Electron affinity, surface energy and minimum direct gap for a set of films with (111) faces

Here are 10 films with (111) faces with their electron affinity, surface energy and minimum direct gap, all calculated with r2SCAN in GPAW.

| crystal | crystal structure | film | electron affinity (eV) | surface energy (J/m²) | minimum direct gap (eV) |
|---|---|---|---|---|---|
| CaF2(111) | fluorite | 12.6 Å | 0.89 | 0.5 | 7.81 |
| BaCl2(111) | fluorite | 4.2 Å | 1.48 | 0.2 | 5.98 |
| CaCl2(111) | fluorite | 3.8 Å | 2.02 | 0.2 | 5.85 |
| Rb2TeCl6(111) | Fm-3m | 12.2 Å | 3.44 | 0.1 | 2.98 |
| K2Te(111) | antifluorite | 9.5 Å | 1.07 | 0.2 | 2.61 |
| K2S(111) | antifluorite | 8.5 Å | 0.80 | 0.2 | 2.60 |
| Cs2SeBr6(111) | Fm-3m | 18.5 Å | 4.25 | 0.1 | 2.19 |
| Mg3P2(111) | Pn-3m | 10.4 Å | 2.53 | 0.5 | 1.78 |
| Rb2PdCl6(111) | Fm-3m | 11.4 Å | 5.41 | 0.1 | 1.64 |
| Cu2O(111) | Pn-3m | 4.9 Å | 4.33 | 1.0 | 0.97 |

Rb2PdCl6(111) has the largest electron affinity in the table, 5.41 eV, and K2S(111) the smallest, 0.80 eV. I see a tendency for the electron affinity to be smaller in crystals whose minimum direct gap is larger. Compare BaCl2(111) with K2S(111). The minimum direct gap is 5.98 eV for BaCl2(111) and 2.60 eV for K2S(111). The electron affinity is 1.48 eV and 0.80 eV. So BaCl2(111) has the larger minimum direct gap and yet the larger electron affinity.